# Calculated gap between filled and empty levels and maximum atomic spin moment of point defects in crystals that contain oxygen

Listed below are 19 point defects in crystals that contain oxygen with their gap between filled and empty levels and maximum atomic spin moment, as computed with SCAN in VASP 6.6.1. Before these calculations, the structures had been relaxed with PBE.

| crystal | crystal structure | defect | gap between filled and empty levels (eV) | max. spin moment of an atom (μB) |
|---|---|---|---|---|
| NbAlO4 | Cmmm | Al vacancy, +2% biaxial strain in the (001) plane, cell of 23 atoms | 0.000 | 0.46 |
| MgO | zinc blende | Li-doped, cell of 32 atoms | 0.000 | 0.16 |
| Li2Al3AgO6 | C2/m | Li-on-Al antisite (site 1 of 2), cell of 36 atoms | 0.000 | 0.32 |
| BaSr2Ti2SnO9 | P3m1 | Ti vacancy (site 2 of 2), cell of 29 atoms | 0.000 | 0.61 |
| NaCrO2 | C2/m | Sr-doped, cell of 32 atoms | 0.000 | 2.91 |
| Ba2SrTi3O9 | Pm | 11.1% N | 0.000 | 0.57 |
| Ba2ZrTiO6 | Fm-3m | Ba vacancy, cell of 29 atoms | 0.000 | 0.14 |
| SnO2 | P4_2/mnm | Sn vacancy, cell of 23 atoms | 0.000 | 0.54 |
| Al2O3 | R-3c | Zr-doped, cell of 40 atoms | 0.000 | 0.72 |
| V2Mn2O7 | C2/m | O vacancy (3-fold site), cell of 32 atoms | 0.021 | 4.39 |
| ZrCd2O4 | spinel | Zr vacancy, cell of 27 atoms | 0.139 | 0.71 |
| ScGaO3 | R-3 | Sn-doped, cell of 40 atoms | 0.163 | 0.34 |
| Mg4SiSnO8 | P2/m | Mg vacancy (5-fold site), cell of 27 atoms | 0.167 | 0.46 |
| Ba2I2O | Ibam | 25% Se | 0.488 | 0.47 |
| Y2TaNbO8 | C2 | Nb interstitial, cell of 25 atoms | 0.521 | 0.35 |
| LuBi2ClO4 | P4/mmm | 25% Ti | 0.736 | 0.76 |
| Na2CuAgO4 | P-1 | N-doped, cell of 24 atoms | 0.942 | 0.66 |
| Na2SeO4 | Fddd | Na interstitial, cell of 29 atoms | 0.965 | 0.29 |
| Ta3SbO10 | Pm | 10% N | 1.504 | 0.66 |

The values show no systematic dependence of the gap between filled and empty levels on the maximum atomic spin moment. The maximum atomic spin moment is largest for the O vacancy in V2Mn2O7, at 4.39 μB, and smallest for the Ba vacancy in Ba2ZrTiO6, at 0.14 μB.